### The electron affinity, ionisation energy, band gap and surface energy of films that contain zinc

We calculated the electron affinity, ionisation energy, band gap and surface energy of 7 films that contain zinc with PBE, using GPAW with local orbitals, and collect the results here.

| crystal | crystal structure | film | electron affinity (eV) | ionisation energy (eV) | band gap (eV) | surface energy (J/m²) |
|---|---|---|---|---|---|---|
| MgZnF4(100) | Cmmm | 13.4 Å | 4.85 | 8.98 | 4.1 | 0.6 |
| ZnCdTe2(11-20) | P3m1 | 6.7 Å | 3.48 | 5.44 | 2.0 | 0.2 |
| ZnSnO3(001) | C2/m | 15.3 Å | 6.06 | 7.59 | 1.5 | 0.8 |
| CaZn2Sb2(10-11) | P-3m1 | 3.5 Å | 3.56 | 4.35 | 0.8 | 0.4 |
| MgZnO2(11-20) | P3m1 | 6.6 Å | 3.70 | 5.89 | 2.2 | 1.3 |
| ZnSnSb2(110) | I-42d | 4.5 Å | 4.08 | 4.67 | 0.6 | 0.4 |
| ZnTe(110) | zinc blende | 4.4 Å | 2.89 | 5.35 | 2.5 | 0.3 |

On the whole, a higher surface energy goes with a larger electron affinity, but not in every case. Compare MgZnO2(11-20) and MgZnF4(100). The surface energy is higher for MgZnO2(11-20) (1.3 J/m² against 0.6 J/m²), but the electron affinity of MgZnO2(11-20) is smaller (3.70 eV against 4.85 eV), contrary to the trend.